Results for crystals that contain silver: density, mean nearest-neighbour distance and minimum optical phonon frequency

The following table holds calculated density, mean nearest-neighbour distance and minimum optical phonon frequency for 8 crystals that contain silver. The calculations used PBEsol and were run in CP2K 2026.2.

\begin{tabular}{lrrrr}
\hline
crystal & structure & density (g/cm³) & mean nearest-neighbour distance (Å) & min. optical phonon at Γ (cm⁻¹) \\
\hline
HfAg3C & Pm-3m & 10.698 & 2.331 & 18.4 \\
TlAgI2 & I4/mcm & 7.237 & 3.036 & 19.1 \\
AgRu & P4/mmm & 11.446 & 2.628 & 129.2 \\
CsIn2Ag2As3 & P-4m2 & 6.275 & 2.812 & -107.4 \\
Ta2Ag & Fmmm & 15.022 & 2.789 & 73.5 \\
Lu2AgGe2 & P4/mbm & 9.971 & 2.698 & 49.3 \\
AgAuPb2 & Heusler & 12.498 & 3.143 & 52.5 \\
Ag2HgSn & F-43m & 10.688 & 3.000 & 66.8 \\
\hline
\end{tabular}

The minimum optical phonon frequency and the density mostly rise together: crystals with a higher minimum optical phonon frequency usually show a higher density. Lu2AgGe2 and HfAg3C depart from this pattern. The minimum optical phonon frequency is higher for Lu2AgGe2 (49.3 cm⁻¹) than for HfAg3C (18.4 cm⁻¹), yet the density of Lu2AgGe2, at 9.971 g/cm³, is lower than the 10.698 g/cm³ found for HfAg3C. The highest minimum optical phonon frequency in the table belongs to AgRu, the lowest minimum optical phonon frequency to CsIn2Ag2As3. The table follows the usual convention of reporting imaginary phonon frequencies as negative values. Any such value indicates that the structure is unstable in the form considered.